## Minimum direct gap, ionisation energy and electron affinity of films that contain silicon

We calculated the minimum direct gap, ionisation energy and electron affinity of 14 films that contain silicon with HSE06, using VASP. The results are given in the table.

\begin{tabular}{lrrrrr}
\hline
crystal & crystal structure & film & minimum direct gap (eV) & ionisation energy (eV) & electron affinity (eV) \\
\hline
AlSiP3(001) & Pnma & 9.1 Å & 1.2 & 5.6 & 4.76 \\
SiN2(110) & Pa-3 & 9.4 Å & 2.1 & 6.3 & 4.41 \\
CdAg2SiTe4(100) & I-42m & 12.5 Å & 1.6 & 5.9 & 4.33 \\
Ag2SiSe3(100) & Cmc2\_1 & 18.0 Å & 2.0 & 6.0 & 3.99 \\
Cu2SiSeS2(010) & Imm2 & 11.0 Å & 1.5 & 5.3 & 3.80 \\
LiInSi2O6(001) & C2/c & 10.1 Å & 3.5 & 7.2 & 3.71 \\
SiGeN2O(010) & Cc & 5.6 Å & 3.6 & 7.2 & 3.67 \\
GaSiO3(10-10) & P-31m & 8.1 Å & 4.6 & 8.2 & 3.63 \\
SiSn(10-10) & P-3m1 & 14.7 Å, H-capped & 1.3 & 4.7 & 3.52 \\
ZnSiO3(11-20) & R-3 & 9.5 Å & 4.8 & 8.3 & 3.49 \\
CdSiN2(010) & Pna2\_1 & 16.7 Å & 3.0 & 6.2 & 3.48 \\
SiO2(001) & rutile & 9.4 Å & 4.5 & 7.9 & 3.39 \\
Cu2SiS3(100) & Cmc2\_1 & 16.2 Å & 3.0 & 5.9 & 3.16 \\
Sr3SiO(001) & Pnma & 14.1 Å & 0.4 & 1.9 & 1.47 \\
\hline
\end{tabular}

In general, a higher ionisation energy goes with a larger minimum direct gap, with some exceptions. An exception is SiN2(110). Its ionisation energy is higher than that of Cu2SiS3(100) (6.3 eV against 5.9 eV), but its minimum direct gap is smaller: 2.1 eV against 3.0 eV. The mean minimum direct gap is 3.6 eV over the 6 crystals that contain oxygen and 2.0 eV over the remaining ones.